For 20 films that contain iron, the density of states near the Fermi level, work function and net spin moment per atom were calculated with r2SCAN+rVV10 using VASP 6.6.1, and the results are collected in the table below. The crystal structures were relaxed beforehand with PBEsol.

| crystal | crystal structure | film | DOS within 0.2 eV of the Fermi level (states/eV per atom) | work function (eV) | net moment per atom (μB) |
|---|---|---|---|---|---|
| FeB4(010) | Pnnm | 13.2 Å | 0.20 | 5.82 | 0.05 |
| FeW3(110) | Fm-3m | 8.7 Å | 0.85 | 4.94 | 0.52 |
| FeSb2(010) | Pnnm | 9.6 Å | 0.56 | 4.87 | 0.54 |
| TiFeRu2(110) | – | 9 Å, Fe at the surface | 0.59 | 4.64 | 0.97 |
| FeCoB(110) | Fmmm | 7.1 Å | 0.60 | 4.34 | 1.23 |
| Fe2B(101) | I4/mcm | 4.8 Å | 0.44 | 4.37 | 1.67 |
| FePd(10-10) | NiAs type | 7.0 Å | 0.74 | 4.91 | 1.69 |
| FeRu(001) | Fd-3m | 3.7 Å | 1.18 | 4.69 | 1.73 |
| Fe2PdPt(100) | I4/mmm | 7.6 Å | 0.76 | 4.78 | 1.78 |
| AlFe3(111) | Cu3Au type | 10.4 Å | 0.58 | 4.86 | 1.84 |
| Fe3Ge(111) | Cu3Au type | 8.3 Å | 0.69 | 4.72 | 1.88 |
| FeNi(11-20) | WC type | 4.9 Å | 0.63 | 4.34 | 1.90 |
| Fe3NiPd(001) | – | 13 Å, Pd at the surface | 0.61 | 4.54 | 1.91 |
| Fe3NiPt(001) | – | 13 Å, Pt at the surface | 0.60 | 4.96 | 1.96 |
| Fe3Ni2(001) | – | 13 Å, Ni at the surface | 0.75 | 4.42 | 1.96 |
| Fe3CoNi(001) | – | 13 Å, Co at the surface | 0.70 | 4.16 | 2.15 |
| Fe3Pd(111) | Cu3Au type | 8.5 Å | 1.03 | 4.92 | 2.29 |
| MnFeCoNi(110) | Pmm2 | 4.0 Å | 0.70 | 4.53 | 2.35 |
| Fe4Co(001) | I4/mmm | 21.1 Å | 0.58 | 3.86 | 2.54 |
| MnFeNi(110) | I4mm | 3.4 Å | 0.56 | 4.45 | 2.59 |

In terms of density of states near the Fermi level, the extremes are FeRu(001) (1.18 states/eV per atom) and FeB4(010) (0.20 states/eV per atom). The net spin moment per atom does not appear to follow the density of states near the Fermi level in any consistent way here. The mean density of states near the Fermi level is 0.41 states/eV per atom among the 3 crystals that contain boron and 0.71 states/eV per atom among the rest. For TiFeRu2(110), the density of states near the Fermi level is 0.59 states/eV per atom and the net spin moment per atom 0.97 μB. For Fe4Co(001), the figures are 0.58 states/eV per atom and 2.54 μB, so a similar density of states near the Fermi level comes with a clearly different net spin moment per atom.